This table holds calculated Young's modulus, density, volume per atom and transverse speed of sound for 11 crystals that contain cadmium. The calculations used MACE-MPA-0 and were run in MACE 0.3.16.

\begin{tabular}{lrrrrr}
\hline
crystal & structure & Young's modulus (GPa) & density (g/cm³) & volume per atom (Å³) & transverse speed of sound (km/s) \\
\hline
CdCu2GeTe4 & Ama2 & 30.7 & 5.666 & 30.13 & 1.4 \\
Zn7CdO8 & Amm2 & 99.5 & 5.613 & 12.91 & 2.6 \\
MgZnCd2S3O & Pm & 45.1 & 4.026 & 22.00 & 2.0 \\
Zn3CdHg2S6 & Cm & 57.6 & 5.341 & 23.37 & 2.0 \\
ZnCdHg2S4 & P-42m & 48.5 & 5.875 & 24.98 & 1.7 \\
CdTe & wurtzite & 31.4 & 5.407 & 36.86 & 1.5 \\
Cd4Te2SeS & Pm & 36.6 & 5.273 & 32.12 & 1.6 \\
CaCdAsCl & P-6m2 & 35.1 & 3.766 & 28.98 & 1.8 \\
MgZn2CdTe4 & Cm & 42.0 & 4.926 & 32.78 & 1.8 \\
Na6CdSn2 & C2/m & 17.4 & 3.037 & 29.64 & 1.5 \\
CdSnO3 & Pca2\_1 & 145.6 & 7.200 & 12.87 & 2.8 \\
\hline
\end{tabular}

CdSnO3 has the highest transverse speed of sound in the table, at 2.8 km/s. CdCu2GeTe4 has the lowest, at 1.4 km/s. The Young's modulus and the transverse speed of sound tend to increase together in this table. An exception: ZnCdHg2S4 has a higher Young's modulus than CaCdAsCl (48.5 GPa against 35.1 GPa), yet its transverse speed of sound of 1.7 km/s is lower than the 1.8 km/s of CaCdAsCl. The 3 crystals that contain oxygen have a mean transverse speed of sound of 2.5 km/s. The others have a mean of 1.7 km/s.